**Crystals of space group Pm that contain selenium: calculated volume per atom and lattice parameter b**

The table below lists the volume per atom and lattice parameter b of 6 crystals of space group Pm that contain selenium, calculated with AM05 in VASP. The mean atomic mass requires no calculation, since it is determined by the formula alone.

```
crystal	volume per atom (Å³)	b (Å)	mean atomic mass (u)
Hg4TeSe2S	29.79	4.38	140.0
Cd4TeSe2S	29.09	4.35	95.9
Ge4Te2SeS	24.22	4.02	82.1
AlGaIn2Se4	24.69	3.96	80.3
Zn4TeSe2S	23.10	4.02	72.4
Mg4TeSe2S	27.04	4.26	51.9
```

Among these crystals, Hg4TeSe2S has the largest lattice parameter b, at 4.38 Å, and AlGaIn2Se4 the smallest, at 3.96 Å. The volume per atom and the lattice parameter b tend to rise together: where the volume per atom is larger, the lattice parameter b is mostly larger too. One counterexample is AlGaIn2Se4, whose volume per atom of 24.69 Å³ is larger than that of Zn4TeSe2S (23.10 Å³). Its lattice parameter b of 3.96 Å is nevertheless smaller than the 4.02 Å found for Zn4TeSe2S. The lattice parameter b rises steadily along the series Zn4TeSe2S 4.02 Å, Cd4TeSe2S 4.35 Å, Hg4TeSe2S 4.38 Å, in which one element descends its group of the periodic table.